## Change in volume per atom, density of states near the Fermi level, distance to the site's neighbours and substitution energy of point defects in crystals that contain tantalum

Listed below are change in volume per atom, density of states near the Fermi level, distance to the site's neighbours and substitution energy for 8 point defects in crystals that contain tantalum. None of the values is measured, since all come from r2SCAN calculations in the unnamed code.

| crystal | crystal structure | defect | change in volume (%) | DOS within 0.4 eV of the Fermi level (states/eV per atom) | mean distance to neighbours (Å) | substitution energy (eV) |
|---|---|---|---|---|---|---|
| TaSi4C5 | P3m1 | Ga-doped, cell of 40 atoms | -0.921 | 0.07 | 2.029 | -0.31 |
| TaB2 | P6/mmm | Ti-doped, cell of 24 atoms | -0.816 | 0.29 | 2.408 | -1.63 |
| TaC | rock salt | Cr-doped, cell of 32 atoms | -0.757 | 0.32 | 2.193 | 1.57 |
| Ta2Nb4C3 | Cm | Mo-doped, cell of 27 atoms | -0.709 | 0.34 | 2.162 | 0.69 |
| TaNb3Al12 | P2/m | Ge-doped, cell of 32 atoms | 0.002 | 0.19 | 2.823 | 0.74 |
| Ta2CN | Cmc2_1 | O-doped, cell of 32 atoms | 0.076 | 0.47 | 2.279 | -1.91 |
| Ta2GaC | P6_3/mmc | Sn-doped, cell of 32 atoms | 1.272 | 0.35 | 2.994 | 0.85 |
| Ta5Si3 | I4/mcm | In-doped, cell of 32 atoms | 1.662 | 0.32 | 2.855 | 1.92 |

Sn-doped Ta2GaC shows the largest distance to the site's neighbours in the table, with 2.994 Å. Ga-doped TaSi4C5 lies at the other end, with 2.029 Å. In most cases, a larger change in volume per atom goes with a larger distance to the site's neighbours.

One exception concerns Mo-doped Ta2Nb4C3 and Ti-doped TaB2. Of the two, Mo-doped Ta2Nb4C3 has the larger change in volume per atom, at -0.709 % compared with -0.816 %. Its distance to the site's neighbours of 2.162 Å is nevertheless smaller than the 2.408 Å found for Ti-doped TaB2. The 5 crystals that contain carbon have a mean distance to the site's neighbours of 2.331 Å. The remaining crystals average 2.695 Å.

All defects considered here carry no charge. Atoms are exchanged with the pure elements in computing their energies.